We calculated the electron affinity, ionisation energy and band gap of 10 single layers with RPBE, using GPAW 26.7.0. The table collects the results.

```
crystal,electron affinity (eV),ionisation energy (eV),band gap (eV)
B3P2N,3.43,4.380,0.95
Al2PN,3.62,4.613,0.99
MnBi2Te4,4.05,4.790,0.74
MnBi2Se4,4.63,5.242,0.61
MnBi2S4,4.75,5.644,0.90
BiSbSe3,4.98,5.660,0.68
TiS2,5.64,5.832,0.19
InSe,4.54,5.838,1.30
BiClO,4.83,7.564,2.74
GaClO,6.74,8.037,1.30
```

- The electron affinity ranges from 3.43 eV for B3P2N up to 6.74 eV for GaClO.
- Crystals with a larger electron affinity mostly have a higher ionisation energy too.
- InSe and MnBi2S4 are one counterexample. The electron affinity of MnBi2S4 (4.75 eV) is larger than that of InSe (4.54 eV), but the ionisation energy of MnBi2S4 (5.644 eV) is lower than that of InSe (5.838 eV).
- Same electron affinity within a small margin, 4.75 eV for MnBi2S4 and 4.83 eV for BiClO, but a clear gap in ionisation energy: 5.644 eV and 7.564 eV.